The numbers below are calculated, not measured: Young's modulus and volume per atom for 9 crystals that contain magnesium, obtained with SG4 in VASP. Only the mean atomic mass is not a result of the calculations, since it is just the formula weight divided by the number of atoms.

| crystal | Young's modulus (GPa) | volume per atom (Å³) | mean atomic mass (u) |
|---|---|---|---|
| Mg2C (antifluorite) | 194.8 | 13.3 | 20.21 |
| Ca2MgO3 (P-3m1) | 196.8 | 12.2 | 25.41 |
| MgGeN2 (I-42d) | 200.1 | 11.7 | 31.24 |
| MgGa2O4 (spinel) | 202.0 | 10.4 | 32.54 |
| Mg2AlGa3O8 (R-3m) | 213.2 | 10.2 | 29.48 |
| MgAlGaO4 (Imma) | 227.1 | 10.0 | 26.43 |
| Mg2Al3GaO8 (R-3m) | 239.6 | 9.7 | 23.38 |
| MgAl2O4 (spinel) | 251.4 | 9.5 | 20.32 |
| MgBe7C4 (P-43m) | 349.6 | 7.5 | 11.29 |

In this set, MgBe7C4 has the highest Young's modulus, 349.6 GPa, and Mg2C the lowest, 194.8 GPa. The crystal that comes first by Young's modulus comes last by volume per atom, and so on down the list without exception.